# Films with (0001) faces: density of states near the Fermi level and maximum atomic spin moment

The table covers 11 films with (0001) faces. Each row gives the density of states near the Fermi level and maximum atomic spin moment as calculated with r2SCAN in VASP. The crystal structures were relaxed with PBEsol beforehand, and these calculations use those geometries.

| crystal | crystal structure | film | DOS within 0.2 eV of the Fermi level (states/eV per atom) | max. spin moment of an atom (μB) |
|---|---|---|---|---|
| Mn3Sn(0001) | P6_3/mmc | 6.4 Å | 0.91 | 3.5 |
| Ta5Co9Ag6(0001) | – | 10 Å, Ag at the surface | 0.48 | 1.0 |
| HfTi6Al(0001) | – | 9 Å, Al at the surface | 1.00 | 0.9 |
| Fe3Ni2(0001) | R-3m | 4.0 Å | 0.92 | 2.9 |
| Al2Ni9Ge(0001) | P-3m1 | 6.1 Å | 0.82 | 0.5 |
| TaCo3(0001) | R-3m | 16.4 Å | 0.55 | 1.4 |
| Ni(0001) | hcp | 14.1 Å | 1.58 | 0.8 |
| CoNi2(0001) | P-3m1 | 6.0 Å | 0.88 | 1.9 |
| VSi2(0001) | – | 10 Å, V at the surface | 0.40 | 1.4 |
| Mn3Ge(0001) | P6_3/mmc | 6.2 Å | 0.85 | 3.1 |
| Ta5Al6Co9(0001) | – | 10 Å, Al at the surface | 0.36 | 0.8 |

I could not find a consistent link between the density of states near the Fermi level and the maximum atomic spin moment in these data. For the 3 crystals that contain tantalum, the mean density of states near the Fermi level comes to 0.46 states/eV per atom, compared with 0.92 states/eV per atom for all other entries.